We take 9 crystals that contain indium and compare their mean nearest-neighbour distance and density, calculated with optB88-vdW using SIESTA 5.4.2. Unlike the other columns, the mean atomic mass is fixed by the formula rather than calculated.

```
crystal     structure  mean nearest-neighbour distance (Å)  mean atomic mass (u)  density (g/cm³)
InAgNCl           R3m                                 2.47                  68.0              6.2
GaInAsP          Ima2                                 2.50                  72.6              4.7
AlGaInN3         C2/m                                 2.14                  42.3              6.6
ScAl2InN4        Cmmm                                 2.19                  33.7              5.2
In2AgAsTe2      I-4m2                                 2.75                 111.3              5.6
ZnIn2S4        P6_3mc                                 2.49                  60.5              4.2
In2SbN           P3m1                                 2.40                  91.4              5.9
GaInAs2         P-4m2                                 2.56                  83.6              5.2
InSe              R3m                                 2.71                  96.9              5.2
```

A higher mean atomic mass usually comes with a larger mean nearest-neighbour distance here, with some exceptions. In2SbN breaks this: its mean atomic mass is higher than that of GaInAsP, 91.4 u against 72.6 u, yet its mean nearest-neighbour distance is smaller, 2.40 Å against 2.50 Å. Looking at mean nearest-neighbour distance, the range runs from 2.14 Å for AlGaInN3 up to 2.75 Å for In2AgAsTe2.